Computed values for films with (110) faces: mean nearest-neighbour distance and surface energy

For 10 films with (110) faces, the mean nearest-neighbour distance and surface energy were calculated with MEAM, using LAMMPS, and are collected in the table below.

```
crystal        crystal structure    film  mean nearest-neighbour distance (Å)  surface energy (J/m²)
Nb(110)                      bcc  18.5 Å                               2.7627                   2.27
CuPt3(110)                  Pmmm   9.0 Å                               2.6789                   1.65
Ti3Pd5(110)               P4/mmm   9.3 Å                               2.6558                   1.99
NiPd(110)                 P4/mmm   5.6 Å                               2.5854                   1.72
AlNi(110)              CsCl type  16.4 Å                               2.4905                   1.65
NiCu(110)                 P4/mmm   8.7 Å                               2.4836                   1.57
MnNi2(110)                I4/mmm   9.3 Å                               2.4693                   1.82
Al5CoNi4(110)             P4/mmm   8.0 Å                               2.4535                   1.53
Al2CoNi(110)              P4/mmm   4.0 Å                               2.3952                   1.34
AlCoNi(110)         half-Heusler   9.7 Å                               2.3580                   1.11
```

Crystals with a larger mean nearest-neighbour distance tend to have a higher surface energy as well, though not without exception. An exception can be seen in CuPt3(110) and MnNi2(110). With a mean nearest-neighbour distance of 2.6789 Å against 2.4693 Å, CuPt3(110) has the larger mean nearest-neighbour distance, and still its surface energy is lower: 1.65 J/m² against 1.82 J/m² for MnNi2(110).

A mean surface energy of 1.33 J/m² is found for the 3 crystals that contain cobalt, against 1.81 J/m² for the remaining ones. With 2.27 J/m², the surface energy of Nb(110) is the highest in the table. The surface energy of AlCoNi(110), 1.11 J/m², is the lowest.